This entry collects Fermi velocity, mean nearest-neighbour distance and density of states near the Fermi level of 6 elemental crystals, each obtained with BEEF-vdW in VASP.

```
crystal,mean Fermi velocity (×10⁵ m/s),mean nearest-neighbour distance (Å),DOS within 0.2 eV of the Fermi level (states/eV per atom)
Pd (fcc),2.6,2.81,2.4
Pt (fcc),3.8,2.82,2.0
Ta (bcc),5.7,2.88,1.4
Ru (hcp),6.1,2.67,0.9
Al (hcp),15.0,2.85,0.4
Al (fcc),14.8,2.84,0.4
```

The Fermi velocity ranges from 2.6 ×10⁵ m/s for Pd to 15.0 ×10⁵ m/s for Al (hcp). Where the density of states near the Fermi level is higher, the Fermi velocity is mostly lower.